**Films that contain titanium: electron affinity, ionisation energy and band gap**

Here are electron affinity, ionisation energy and band gap for 7 films that contain titanium. All values come from RPBE calculations run in VASP. Before these calculations, all structures had been relaxed with PBEsol.

| crystal | crystal structure | film | electron affinity (eV) | ionisation energy (eV) | band gap (eV) |
|---|---|---|---|---|---|
| Sr2HfTiO6(100) | I4/m | 11.2 Å | 2.948 | 6.0 | 3.1 |
| MgTiAu2Ge2(11-20) | R3m | 4.3 Å | 4.140 | 4.4 | 0.2 |
| TiGe2O6(001) | C2 | 17.3 Å | 4.517 | 8.2 | 3.7 |
| TiSnS4(110) | Imma | 7.5 Å | 5.317 | 6.0 | 0.7 |
| TiO2(100) | P4_2/mnm | 6.9 Å | 5.499 | 7.6 | 2.2 |
| Ti5Se2O8(001) | – | 12 Å, Se at the surface | 5.569 | 6.1 | 0.5 |
| Ti5S2O8(001) | – | 12 Å, S at the surface | 5.827 | 6.8 | 1.0 |

Of all crystals in the table, TiGe2O6(001) has the highest ionisation energy (8.2 eV) and MgTiAu2Ge2(11-20) the lowest ionisation energy (4.4 eV). There is a general tendency for a higher ionisation energy to come with a larger band gap. Ti5S2O8(001) and Sr2HfTiO6(100) don't fit this. The ionisation energy of Ti5S2O8(001) is higher (6.8 eV vs. 6.0 eV), but its band gap of 1.0 eV is smaller than the 3.1 eV of Sr2HfTiO6(100). A close match in ionisation energy doesn't mean a close band gap. Compare Sr2HfTiO6(100) (6.0 eV, 3.1 eV) with Ti5Se2O8(001) (6.1 eV, 0.5 eV).